In the table, 10 crystals of space group Amm2 are given with their mean nearest-neighbour distance and density, which were obtained from PET-MAD-S 1.6 calculations in UPET. The mean atomic mass column is obtained from the formula alone, not from the calculations.

\begin{tabular}{lrrr}
\hline
crystal & mean nearest-neighbour distance (Å) & mean atomic mass (u) & density (g/cm³) \\
\hline
MgZn2CdO4 & 1.9841 & 41.4 & 5.1 \\
ZrTi3O8 & 1.8861 & 30.2 & 4.5 \\
GaIn3P4 & 2.4617 & 67.3 & 4.6 \\
SrTiO3 & 2.0721 & 36.7 & 5.1 \\
ZrGePb2O6 & 1.9778 & 67.4 & 8.2 \\
Ga3InSb3As & 2.6193 & 95.5 & 5.5 \\
Ti3Ga4Mo3 & 2.5190 & 71.0 & 7.6 \\
MgCd3S4 & 2.4976 & 61.2 & 4.1 \\
ScVPb2O6 & 1.9512 & 60.6 & 7.4 \\
Zn4TeSe3 & 2.4788 & 78.3 & 5.4 \\
\hline
\end{tabular}

Crystals with a larger mean nearest-neighbour distance tend to have a higher mean atomic mass as well. This does not hold for every pair. SrTiO3 has a larger mean nearest-neighbour distance than ZrGePb2O6 (2.0721 Å against 1.9778 Å), but a lower mean atomic mass (36.7 u against 67.4 u).